This table collects 7 crystals of space group Fm-3m that contain bromine together with their density, lattice parameter a and formation energy. The values come from calculations with PET-OMat-S+D3(BJ), run in UPET.

```
crystal	density (g/cm³)	a (Å)	formation energy (eV/atom)
Rb2SnBr6	4.2	10.706	-1.5142
Cs2GePbBr6	4.5	11.459	-1.4633
Cs2CaZnBr6	4.3	10.966	-1.8588
Cs2SnBr6	4.4	10.921	-1.5637
K2SnBr6	3.8	10.571	-1.4764
Ag2SnBr6	5.1	10.180	-0.4822
Cs2InAgBr6	4.8	11.040	-1.4165
```

The lattice parameter a runs from 10.180 Å for Ag2SnBr6 up to 11.459 Å for Cs2GePbBr6. For this set of crystals, there is no clear link between the density and the lattice parameter a.